## Crystals of space group Imm2: effective hole mass, formation energy and mean nearest-neighbour distance

For 13 crystals of space group Imm2 we tabulate the effective hole mass, formation energy and mean nearest-neighbour distance. These are computed results, obtained with r2SCAN using VASP.

| crystal | hole mass (mₑ) | formation energy (eV/atom) | mean nearest-neighbour distance (Å) |
|---|---|---|---|
| Li2SiTe3 | 0.72 | -0.6270 | 2.574 |
| AlGa2SbAs2 | 0.14 | -0.3796 | 2.503 |
| Sc2GeTe3Se | 0.42 | -1.0210 | 2.821 |
| Al2GaP2N | 0.35 | -0.6262 | 2.167 |
| Ga5Sb3P2 | 0.11 | -0.2922 | 2.457 |
| Al2Ga3Sb4As | 0.12 | -0.2704 | 2.609 |
| ZnCd2SeS2 | 0.35 | -0.8242 | 2.426 |
| Cd4HgSe5 | 0.20 | -0.6476 | 2.660 |
| MgSc2PbO6 | 1.21 | -2.7095 | 2.047 |
| In3As2P | 0.08 | -0.3834 | 2.588 |
| Zn5Te4Se | 0.25 | -0.6118 | 2.573 |
| Al3In2Sb5 | 0.29 | -0.2446 | 2.702 |
| Cd2PbTe2Se | 0.69 | -0.4970 | 2.812 |

For the formation energy, the extremes are Al3In2Sb5 (-0.2446 eV/atom) and MgSc2PbO6 (-2.7095 eV/atom), the former being the highest and the latter the lowest. As a general trend, a crystal with a higher formation energy tends to have a smaller effective hole mass. One case running against this is Al3In2Sb5, whose formation energy (-0.2446 eV/atom) exceeds that of In3As2P (-0.3834 eV/atom) while its effective hole mass (0.29 mₑ) is larger than that of In3As2P (0.08 mₑ). A further exception is Cd2PbTe2Se, which has a higher formation energy than Cd4HgSe5 (-0.4970 eV/atom compared with -0.6476 eV/atom) but a larger effective hole mass (0.69 mₑ compared with 0.20 mₑ). If we separate out the 4 crystals that contain antimony, their mean formation energy comes to -0.2967 eV/atom, compared with -0.8831 eV/atom for the rest. Bear in mind that such calculations say nothing about whether each of these crystals can be made. Some are known only on paper.